**Results for crystals that contain antimony: bulk modulus and mean nearest-neighbour distance**

The table gives bulk modulus and mean nearest-neighbour distance of 17 crystals that contain antimony. These are calculated values, obtained with PET-OMAD-S in UPET.

\begin{tabular}{lrr}
\hline
crystal & bulk modulus (GPa) & mean nearest-neighbour distance (Å) \\
\hline
Hg2BiSbAs2 (Pc) & 21 & 2.827 \\
CsSb2 (cubic Laves) & 37 & 3.453 \\
Ca2InSb (Amm2) & 38 & 3.092 \\
GaIn3Sb4 (P-43m) & 42 & 2.729 \\
Mg6Sb3As (Cm) & 44 & 2.780 \\
Al4GaIn5Sb10 (Pm) & 45 & 2.705 \\
InSb (C2/m) & 49 & 3.246 \\
Ga2In2Sb3P (P3m1) & 49 & 2.589 \\
GaIn2SbAs2 (P3m1) & 50 & 2.585 \\
AlIn4SbAs4 (I-4) & 53 & 2.572 \\
Al3Sb2As (P3m1) & 54 & 2.562 \\
Mo6SbTe8 (R-3) & 54 & 2.731 \\
BaHfAg2Sb4 (P4mm) & 60 & 2.967 \\
In2BSb2P (I-4m2) & 62 & 2.451 \\
Cu2BiSb (P-6m2) & 80 & 2.611 \\
Sc6SnB2Sb (P4/mmm) & 86 & 2.483 \\
CoSb3 (Im-3) & 88 & 2.504 \\
\hline
\end{tabular}

- In most cases, a larger mean nearest-neighbour distance goes with a lower bulk modulus.
- An exception: BaHfAg2Sb4 has a larger mean nearest-neighbour distance than Ga2In2Sb3P (2.967 Å, 2.589 Å), but a higher bulk modulus (60 GPa, 49 GPa).
- Compare also InSb with GaIn3Sb4. The mean nearest-neighbour distance is larger for InSb (3.246 Å) than for GaIn3Sb4 (2.729 Å). The bulk modulus does not follow. It is higher for InSb (49 GPa) than for GaIn3Sb4 (42 GPa).
- A similar mean nearest-neighbour distance does not mean a similar bulk modulus. Ga2In2Sb3P and Cu2BiSb show 2.589 Å and 2.611 Å, but 49 GPa and 80 GPa.
- The bulk modulus of CoSb3 is the highest in the set (88 GPa). The bulk modulus of Hg2BiSbAs2 is the lowest (21 GPa).